# Table of Fermi velocities for crystals of space group Immm

The following Fermi velocities of 10 crystals of space group Immm come from calculations I ran in Quantum ESPRESSO 7.5 with PBE. All structures used here had first been relaxed with PBEsol. Note on the table: the mean atomic mass is taken from the formula and is not a calculated quantity.

| crystal | mean Fermi velocity (×10⁵ m/s) | mean atomic mass (u) |
|---|---|---|
| AlCo2Ir | 2.454 | 84 |
| NiRh2 | 2.758 | 88 |
| MnFe2Co | 2.774 | 56 |
| VNi2 | 3.528 | 56 |
| VPt2 | 4.699 | 147 |
| NiCu2 | 4.775 | 62 |
| NiAg2 | 4.779 | 91 |
| NbPt2 | 6.276 | 161 |
| Al2Cu | 10.832 | 39 |
| InSb | 12.425 | 118 |

The Fermi velocity is highest for InSb and lowest for AlCo2Ir. I see no clear relation between Fermi velocity and mean atomic mass in this table. Although the Fermi velocity of VPt2 (4.699 ×10⁵ m/s) is close to that of NiAg2 (4.779 ×10⁵ m/s), their values of mean atomic mass, 147 u and 91 u, are well separated.